For 14 selenium-doped crystals, the table shows maximum gap near the Fermi level and substitution energy. These are results of PBE calculations run in VASP 6.6.1.

```
crystal     crystal structure                                                             defect  max. gap near the Fermi level (eV)  substitution energy (eV)
Cu3BiS3            P2_12_12_1                                         Se-doped, cell of 28 atoms                               0.645                       0.1
NaMgAs                 P4/nmm                                         Se-doped, cell of 24 atoms                               0.777                      -0.1
Zr2Rh2BiSb                R3m                                         Se-doped, cell of 24 atoms                               0.868                       0.3
ScAlN2                   R-3m                                         Se-doped, cell of 28 atoms                               0.919                       3.9
Al3AsP2                    Cm                                         Se-doped, cell of 24 atoms                               1.317                       0.3
AuBr                     Fddd  Se-doped, +2% biaxial strain in the (110) plane, cell of 32 atoms                               1.565                       0.9
AlGa2P3                  Imm2                                         Se-doped, cell of 30 atoms                               1.654                       0.8
TaCu3S4                 P-43m                                         Se-doped, cell of 32 atoms                               1.881                       0.2
NaS2                    I-42d                                         Se-doped, cell of 24 atoms                               1.925                       0.1
ZrSO                    P2_13                                         Se-doped, cell of 24 atoms                               2.354                       0.5
AlN               zinc blende                                         Se-doped, cell of 54 atoms                               2.901                       5.0
NaCl                rock salt                                         Se-doped, cell of 32 atoms                               3.628                       3.5
CsCl                CsCl type                                         Se-doped, cell of 32 atoms                               3.731                       3.2
CsRbCl2O6                 R3m                                         Se-doped, cell of 30 atoms                               4.166                      -1.5
```

Of the crystals listed, Se-doped CsRbCl2O6 has the largest maximum gap near the Fermi level (4.166 eV). The smallest belongs to Se-doped Cu3BiS3 (0.645 eV). The substitution energy and the maximum gap near the Fermi level appear unrelated across this table. The 3 crystals that contain chlorine have a mean maximum gap near the Fermi level of 3.842 eV. The others average 1.528 eV.

Each defect is neutral, and its energy assumes that atoms come from or go to the pure elements.